For 10 crystals of space group Cm, the formation energy, volume per atom, minimum optical phonon frequency and maximum zone-centre phonon frequency without LO shift were calculated with PBE, using the unnamed plane-wave code. The results are given in the following table.

```
crystal     formation energy (eV/atom)  volume per atom (Å³)  min. optical phonon at Γ (cm⁻¹)  max. phonon at Γ, no LO shift (cm⁻¹)
HfSi2Ge3                        0.1395                  21.0                            -82.7                                 387.2
CdPb3TeSe3                     -0.4740                  31.2                             19.8                                 150.7
Si5GePb2                        0.2992                  25.4                             20.1                                 407.1
GaInO3                         -1.5910                  12.7                             44.9                                 703.3
Zn4Te2SeS                      -0.5817                  25.4                             46.5                                 273.9
Ga3InO6                        -1.6621                  11.9                             68.9                                 714.8
In5BN6                          0.1229                  13.9                             84.8                                 660.2
GaIn5N6                         0.0541                  15.3                             85.1                                 568.2
AlGaInN3                       -0.4787                  12.7                             87.5                                 713.8
Al3InO6                        -2.5603                  10.9                            119.1                                 781.5
```

In most cases, a higher maximum zone-centre phonon frequency without LO shift was accompanied by a smaller volume per atom. An exception to this tendency was Si5GePb2: its maximum zone-centre phonon frequency without LO shift was higher than that of HfSi2Ge3 (407.1 cm⁻¹ against 387.2 cm⁻¹), yet its volume per atom was larger (25.4 Å³ against 21.0 Å³). Of the crystals in the table, CdPb3TeSe3 had the largest volume per atom, at 31.2 Å³, and Al3InO6 the smallest, at 10.9 Å³. Negative entries in the phonon frequency table represented imaginary frequencies. Their presence showed that the structure was unstable in this form. Whether all of these crystals could be prepared was not shown by the calculations, and several existed only in theory.